Here we compare 15 crystals of three elements in terms of their densities of states near the Fermi level. The values were computed with LAK, using VASP. The crystal structures had been relaxed beforehand with PBE. Only the mean atomic mass is not a calculated quantity here. It is determined by the chemical formula.

<table>
<tr><th>crystal</th><th>structure</th><th>mean atomic mass (u)</th><th>DOS within 0.2 eV of the Fermi level (states/eV per atom)</th></tr>
<tr><td>TiNbO4</td><td>Cmmm</td><td>34.13</td><td>0.56</td></tr>
<tr><td>ZrV2N3</td><td>I4/mmm</td><td>39.19</td><td>0.61</td></tr>
<tr><td>BiVO4</td><td>P-4m2</td><td>53.99</td><td>0.25</td></tr>
<tr><td>Al2CuAg</td><td>Cm</td><td>56.34</td><td>0.31</td></tr>
<tr><td>YAg2P2</td><td>I4/mmm</td><td>73.32</td><td>0.39</td></tr>
<tr><td>NiCu2Sn</td><td>Cmcm</td><td>76.12</td><td>0.43</td></tr>
<tr><td>Ca2Ga3Ag3</td><td>Pm</td><td>76.62</td><td>0.42</td></tr>
<tr><td>WMoN2</td><td>P6_3/mmc</td><td>76.95</td><td>0.32</td></tr>
<tr><td>Hf3TiC4</td><td>Cmmm</td><td>78.92</td><td>0.11</td></tr>
<tr><td>Ta3VC4</td><td>C2/m</td><td>80.23</td><td>0.40</td></tr>
<tr><td>Al2RhIr</td><td>P4/mmm</td><td>87.27</td><td>0.28</td></tr>
<tr><td>CaMn5Ir2</td><td>Amm2</td><td>87.40</td><td>0.56</td></tr>
<tr><td>SiGe2Pb</td><td>R3m</td><td>95.14</td><td>0.11</td></tr>
<tr><td>Pd2TeSe</td><td>P-6m2</td><td>104.85</td><td>0.52</td></tr>
<tr><td>YAu2P2</td><td>I4/mmm</td><td>108.96</td><td>0.40</td></tr>
</table>

No clear connection between the density of states near the Fermi level and the mean atomic mass emerges from these data.